## Results for crystals that contain nickel: Poisson's ratio, elastic constant C11 and bulk modulus

Listed here are Poisson's ratio, elastic constant C11 and bulk modulus for 14 crystals that contain nickel. The values were obtained from calculations with PBEsol in VASP.

```
crystal        structure  Poisson's ratio  C11 (GPa)  bulk modulus (GPa)
In2Ni       antifluorite             0.31        154                  93
NiPd              P4/nmm             0.33        317                 210
CdNi3N             Pm-3m             0.34        345                 216
MgNi3B             Pm-3m             0.36        343                 166
Hf2NiPtGe2           R3m             0.30        257                 157
CoNiRu              P3m1             0.29        469                 256
NiAu2Sn           P4/mmm             0.42        178                 149
ThNi2Si2          I4/mmm             0.29        275                 164
NiW3               Fm-3m             0.43        290                 289
AlNi2W           Heusler             0.39        253                 231
MgNi2Ge          Heusler             0.36        173                 144
NbNiGe            P6_3mc             0.29        325                 184
Al3NiAg2          P4/mmm             0.35        164                 125
NiRu2Si2Ge        P4/mmm             0.34        370                 230
```

The bulk modulus ranges from 93 GPa for In2Ni to 289 GPa for NiW3. In general, the elastic constant C11 is higher where the bulk modulus is higher. One exception is given by AlNi2W and MgNi3B, with values of bulk modulus of 231 GPa and 166 GPa and values of elastic constant C11 of 253 GPa and 343 GPa. Here the crystal with the higher bulk modulus, AlNi2W, has the lower elastic constant C11. A further exception is given by NiW3 and CdNi3N: the bulk modulus of NiW3 is higher (289 GPa against 216 GPa), yet its elastic constant C11 is lower (290 GPa against 345 GPa).